The table below lists 12 crystals of space group Imm2 with their mean nearest-neighbour distance and density of states near the Fermi level, all of them calculated with PBE in VASP.

| crystal | mean nearest-neighbour distance (Å) | DOS within 0.2 eV of the Fermi level (states/eV per atom) |
|---|---|---|
| BaMnPbBi | 3.1261 | 0.642 |
| ZrHf2V | 2.8075 | 1.377 |
| CeZnCu | 2.7581 | 2.063 |
| Ga3Bi2As | 2.6006 | 0.085 |
| Zn2NiTe3 | 2.5546 | 0.718 |
| Sr2RuS2O2 | 2.3164 | 0.452 |
| ZrHfTaNb2N5 | 2.2129 | 0.391 |
| ZrHfWN3 | 2.1991 | 0.286 |
| TaCrN2 | 2.1212 | 0.564 |
| HfTiCrN3 | 2.1168 | 0.356 |
| Ga3AsN2 | 2.0607 | 0.048 |
| ZnCdNiO3 | 2.0197 | 0.241 |

The mean nearest-neighbour distance and the density of states near the Fermi level go the same way on the whole, in that the larger the one, the higher the other, as a rule rather than without fail. An exception is Ga3Bi2As: its mean nearest-neighbour distance is larger than that of TaCrN2 (2.6006 Å against 2.1212 Å), yet its density of states near the Fermi level is lower (0.085 states/eV per atom against 0.564 states/eV per atom). Keep in mind that the calculations say nothing about whether each crystal can be made, and some of these exist only on paper.